Calculated Young's modulus and longitudinal speed of sound of crystals of space group Pm

The following table holds calculated Young's modulus and longitudinal speed of sound for 12 crystals of space group Pm. The calculations used MACE-MPA-0 and were run in MACE 0.3.16.

```
crystal	Young's modulus (GPa)	longitudinal speed of sound (km/s)
NaLiMn2S4	18	3.8
NiAg11Sn3Sb	48	3.1
AlCd2Pd	55	3.3
Cu2AgPd3Sn2	79	3.8
AlGaSbP	84	5.1
NiAu2PdSi4	90	4.2
Ni4Pt4Si5Ge3	165	4.9
NiPdSi2	171	5.9
Ni3RuSi4	213	6.6
MgBe3O4	230	10.1
ZrTiMoN3	268	7.3
MnCo2NiB4	318	7.5
```

In most cases, where the Young's modulus is higher, the longitudinal speed of sound is higher too. AlCd2Pd and NaLiMn2S4 go against this tendency: AlCd2Pd has the higher Young's modulus of the two (55 GPa against 18 GPa), yet its longitudinal speed of sound, 3.3 km/s, is lower than that of NaLiMn2S4, 3.8 km/s.